### Density of states near the Fermi level and Fermi velocity for a set of crystals that contain silicon

I calculated density of states near the Fermi level and Fermi velocity for 9 crystals that contain silicon with PBEsol, using GPAW. The results are collected in the table below. The crystal structures were relaxed beforehand with r2SCAN. I did not calculate the mean atomic mass. It is taken from the formula of each crystal.

```
crystal                mean atomic mass (u)  DOS within 0.2 eV of the Fermi level (states/eV per atom)  mean Fermi velocity (×10⁵ m/s)
PtSi (CsCl type)                        112                                                      0.327                           9.925
PtSi (zinc blende)                      112                                                      0.404                           9.601
NbWSiC (Pmm2)                            79                                                      0.470                           3.838
WMoSiC (Pmm2)                            80                                                      0.473                           3.852
TaSiC2 (P3m1)                            58                                                      0.482                           3.376
BaSi2 (P6/mmm)                           64                                                      0.576                           5.682
TiWSiC (R3m)                             68                                                      0.714                           3.792
TaWSiC (R3m)                            101                                                      0.723                           4.165
TiMoSi (half-Heusler)                    57                                                      0.876                           2.207
```

As a rule, the density of states near the Fermi level is lower where the mean atomic mass is higher, though not in every case. This does not hold for TaWSiC and TaSiC2. Although TaWSiC has the higher mean atomic mass (101 u against 58 u), its density of states near the Fermi level of 0.723 states/eV per atom is higher than that of TaSiC2, 0.482 states/eV per atom. The largest value of density of states near the Fermi level in this set, 0.876 states/eV per atom, is that of TiMoSi. The smallest, 0.327 states/eV per atom, is that of PtSi (CsCl type).